Computed change in volume per atom, distance to the site's neighbours and density of states near the Fermi level, point defects in crystals that contain nitrogen

Scope: 10 point defects in crystals that contain nitrogen. Quantities: change in volume per atom, distance to the site's neighbours and density of states near the Fermi level. Method: LDA, run in Quantum ESPRESSO 7.5.

| crystal | crystal structure | defect | change in volume (%) | mean distance to neighbours (Å) | DOS within 0.4 eV of the Fermi level (states/eV per atom) |
|---|---|---|---|---|---|
| Al2InAsN2 | I-4m2 | Zn-doped, cell of 30 atoms | -2.384 | 2.0552 | 0.178 |
| Ti4ZnPbN2 | P-6m2 | 25% O | 0.034 | 2.0677 | 0.591 |
| MoN | P6_3/mmc | 25% W | 0.654 | 2.1144 | 0.375 |
| HfN | rock salt | Ti-doped, cell of 32 atoms | -0.875 | 2.2018 | 0.284 |
| LaSc3N | Pm-3m | 25% O | -0.115 | 2.2880 | 1.072 |
| Al2Ga2AsN3 | Cm | 25% Pb | 5.163 | 2.3467 | 0.148 |
| AlInSbN | R3m | 25% Se | 10.409 | 2.3744 | 0.213 |
| ZrTiN2 | R-3m | 25% Pb | 5.339 | 2.3916 | 0.396 |
| GaIn5As3N3 | P31m | 20% Ge | -1.141 | 2.4204 | 0.175 |
| ZrHfCN | P3m1 | Se-doped, cell of 36 atoms | 3.458 | 2.4801 | 0.318 |

LaSc3N with 25% O has the highest density of states near the Fermi level in the table, 1.072 states/eV per atom, and Al2Ga2AsN3 with 25% Pb the lowest, 0.148 states/eV per atom. No clear relation between the density of states near the Fermi level and the distance to the site's neighbours is apparent in these data. Averaged over the 3 crystals that contain arsenic, the density of states near the Fermi level is 0.167 states/eV per atom. Over the remaining crystals it is 0.464 states/eV per atom.